# Calculated volume per atom, minimum optical phonon frequency and elastic constant C11 for crystals that contain germanium

In this section we look at 16 crystals that contain germanium, whose volume per atom, minimum optical phonon frequency and elastic constant C11 were calculated with GFN1-xTB in tblite 0.8.0 and are given in the table below.

```
crystal,volume per atom (Å³),min. optical phonon at Γ (cm⁻¹),C11 (GPa)
Si5Ge2SnC4 (P3m1),15.056,38.71,210.47
Si5Ge3SnC3 (P3m1),17.114,42.37,161.11
NbSi3Ge3C (R3m),18.791,56.13,45.06
Si14GeSn (P-42m),22.610,68.21,124.29
Si14GeSn (P-4m2),22.617,70.42,142.97
Si8Ge3Sn (P3m1),23.302,33.05,122.22
Si3Ge7 (R3m),23.613,42.90,128.08
Si5Ge2Pb (R3m),24.710,30.82,95.86
Ge4Sn5C (R3m),24.867,20.62,79.82
Ge11Pb (P3m1),25.552,23.95,96.95
SiGe6Sn3 (R3m),26.437,26.84,96.90
SiGe2Sn3 (P3m1),28.017,27.79,99.64
SiGe4Sn5 (R3m),28.457,21.86,85.80
SiGe3Sn6 (R3m),29.476,11.46,78.79
Ge4Sn5Pb (R3m),30.589,21.31,73.18
GeSn9 (R3m),33.122,22.91,86.54
```

Of the crystals in the table, Si14GeSn (P-4m2) has the highest minimum optical phonon frequency, 70.42 cm⁻¹, and SiGe3Sn6 the lowest, 11.46 cm⁻¹. In most cases, a crystal with a higher minimum optical phonon frequency has a smaller volume per atom, though this should be read as a tendency rather than a strict rule. Looking closely, Si14GeSn (P-4m2) and Si5Ge2SnC4 do not fit the pattern. The minimum optical phonon frequency is 70.42 cm⁻¹ for Si14GeSn (P-4m2) and 38.71 cm⁻¹ for Si5Ge2SnC4, while the volume per atom is 22.617 Å³ for Si14GeSn (P-4m2) and 15.056 Å³ for Si5Ge2SnC4, so the volume per atom of Si14GeSn (P-4m2) is larger. Among the crystals, 12 contain silicon. Their minimum optical phonon frequency averages 39.21 cm⁻¹, and that of the others averages 22.20 cm⁻¹.